### Computed outward shift of the neighbours, defect formation energy, gap between filled and empty levels and maximum shift of a host atom across selenium vacancies in crystals that contain sulfur

For 9 selenium vacancies in crystals that contain sulfur we calculated the outward shift of the neighbours, defect formation energy, gap between filled and empty levels and maximum shift of a host atom with PBE+D3(BJ) in GPAW 26.7.0, and the results are in the table below.

```
crystal,crystal structure,defect,mean outward shift of neighbours (Å),defect formation energy (eV),gap between filled and empty levels (eV),max. shift of a host atom (Å)
Hf2Se3S,P3m1,"Se vacancy (site 1 of 6), cell of 35 atoms",0.33,3.5,0.000,0.36
WMoSe3S,P3m1,"Se vacancy (site 1 of 3), cell of 23 atoms",-0.03,3.1,0.000,0.04
Ga2In2Se3S,P3m1,"Se vacancy (site 3 of 3), cell of 31 atoms",-0.15,3.0,0.197,0.15
Ga4Se3S,Imm2,"Se vacancy (site 1 of 3), cell of 31 atoms",-0.09,2.9,0.319,0.49
Ga7InSe7S,P3m1,"Se vacancy (site 4 of 7), cell of 47 atoms",-0.37,2.9,0.377,0.37
Ga8Se5S3,Cm,"Se vacancy (site 2 of 5), cell of 31 atoms",-0.23,2.7,0.342,0.25
Ga3In5Se5S3,Cm,"Se vacancy (site 4 of 5), cell of 31 atoms",0.17,2.5,0.682,0.82
Ga2SeS,P6_3mc,"Se vacancy, −1.5% biaxial strain in the (0001) plane, cell of 31 atoms",-0.24,2.4,0.536,0.25
Sn2Se3S,C2/m,"Se vacancy (site 2 of 3), cell of 23 atoms",0.03,1.4,0.409,0.63
```

- On the whole, the defect formation energy and the gap between filled and empty levels move in opposite directions: a higher defect formation energy tends to come with a smaller gap between filled and empty levels.
- The Se vacancy in Ga3In5Se5S3 and the Se vacancy in Sn2Se3S go the other way. Although the defect formation energy of the Se vacancy in Ga3In5Se5S3 (2.5 eV) is higher than that of the Se vacancy in Sn2Se3S (1.4 eV), the gap between filled and empty levels of the Se vacancy in Ga3In5Se5S3 (0.682 eV) is larger than that of the Se vacancy in Sn2Se3S (0.409 eV).
- If we split the table, the 6 crystals that contain gallium average 0.409 eV in gap between filled and empty levels, and the remaining ones 0.136 eV.

For the defect energies, atoms are exchanged with the pure elements, and the defects carry no charge.